Table: electron affinity, ionisation energy and band gap of films that contain tellurium

You'll find 8 films that contain tellurium listed below together with their electron affinity, ionisation energy and band gap, each calculated with PBE0@PBE using GPAW. I should mention that the crystal structures were relaxed beforehand with r2SCAN, not with the method used here.

```
crystal          crystal structure    film  electron affinity (eV)  ionisation energy (eV)  band gap (eV)
Ge6TeSe5(010)                   Cm  17.8 Å                     3.8                     5.4            1.6
Cd2HgTe2S(010)                Imm2   8.9 Å                     3.7                     6.0            2.3
Cs2TeI6(111)                 Fm-3m   6.7 Å                     3.6                     6.6            3.0
ZnCd2Te2Se(010)               Imm2   8.8 Å                     3.5                     6.1            2.6
CdTe(11-20)               wurtzite  11.5 Å                     3.4                     6.2            2.8
ZnCdTe2(11-20)                P3m1  11.0 Å                     3.1                     6.1            3.0
Cd2TeSe(11-20)                P3m1   4.5 Å                     3.0                     6.6            3.6
MgTe(11-20)               wurtzite  13.7 Å                     2.6                     6.7            4.1
```

On the whole, crystals with a larger band gap have a smaller electron affinity, though not without exceptions. Cs2TeI6(111) has a larger band gap than CdTe(11-20) (3.0 eV against 2.8 eV), but its electron affinity, 3.6 eV, is larger than that of CdTe(11-20), 3.4 eV. Of all the crystals here, Ge6TeSe5(010) has the largest electron affinity (3.8 eV) and MgTe(11-20) the smallest (2.6 eV).